**Point defects in crystals that contain zinc: computed maximum gap near the Fermi level, change in volume per atom, distance to the site's neighbours and maximum atomic spin moment**

Using VASP 6.6.1 with PBE, the maximum gap near the Fermi level, change in volume per atom, distance to the site's neighbours and maximum atomic spin moment were calculated for 8 point defects in crystals that contain zinc, and the table below gives the values.

```
crystal  crystal structure                                             defect  max. gap near the Fermi level (eV)  change in volume (%)  mean distance to neighbours (Å)  max. spin moment of an atom (μB)
MgZn7O8                 Pm                                           7.14% Cu                                 0.3                -0.149                             2.01                              0.57
MgZn5O6                 Cm                         Cu-doped, cell of 24 atoms                                 0.4                -0.148                             2.01                              0.58
MgZnO2                P3m1  5.56% N, +2.4% biaxial strain in the (0001) plane                                 1.1                -0.127                             2.03                              0.45
ZnCdTe2                R3m                                             25% Mn                                 0.6                 0.665                             2.75                              4.23
Mg6ZnO7               R-3m                                            4.76% N                                 2.6                 0.719                             2.16                              0.47
ZnS                 Cmc2_1  6.25% As, −1% biaxial strain in the (10-10) plane                                 1.6                 0.867                             2.42                              0.21
ZnCr2S4             spinel                         Mg-doped, cell of 28 atoms                                 0.3                 1.233                             2.42                              2.90
TiZnO3                 R-3                         Bi-doped, cell of 40 atoms                                 1.6                 3.297                             2.25                              0.15
```

A tendency can be seen for the distance to the site's neighbours to be larger in crystals whose change in volume per atom is larger. An exception to the tendency is found in Bi-doped TiZnO3 and ZnCdTe2 with 25% Mn, where the change in volume per atom is larger for Bi-doped TiZnO3 (3.297 % versus 0.665 %) while the distance to the site's neighbours of Bi-doped TiZnO3 is smaller (2.25 Å versus 2.75 Å).